Density and volume per atom in crystals that contain chromium

This entry lists 8 crystals that contain chromium together with their density and volume per atom, which I obtained from SevenNet-l3i5 calculations in SevenNet. The mean atomic mass is determined by the formula and is not a computed result.

```
crystal       structure  density (g/cm³)  volume per atom (Å³)  mean atomic mass (u)
Cr2Se3              R-3              5.5                 20.56                  68.2
Sr2CrO4          I4/mmm              5.1                 13.44                  41.6
NbCr2Al2MoC2       P3m1              6.0                 12.81                  46.4
CrAuO2             R-3m              9.2                 12.68                  70.2
VCr3              Fm-3m              7.2                 11.97                  51.7
ZrTi3CrN5          I4mm              5.8                 10.20                  35.7
Ti3CrCN3             Cm              5.4                  9.57                  31.2
Cr2AlB2            Cmmm              5.3                  9.50                  30.5
```

In this set the volume per atom is smallest for Cr2AlB2 (9.50 Å³) and largest for Cr2Se3 (20.56 Å³). There is a tendency for the mean atomic mass to be higher in crystals whose volume per atom is larger, but it does not hold for every pair. Sr2CrO4 does not fit this: its volume per atom is larger than that of CrAuO2 (13.44 Å³ against 12.68 Å³), yet its mean atomic mass is lower (41.6 u against 70.2 u). The volume per atom hardly differs between NbCr2Al2MoC2 (12.81 Å³) and CrAuO2 (12.68 Å³), while the mean atomic mass does, 46.4 u against 70.2 u.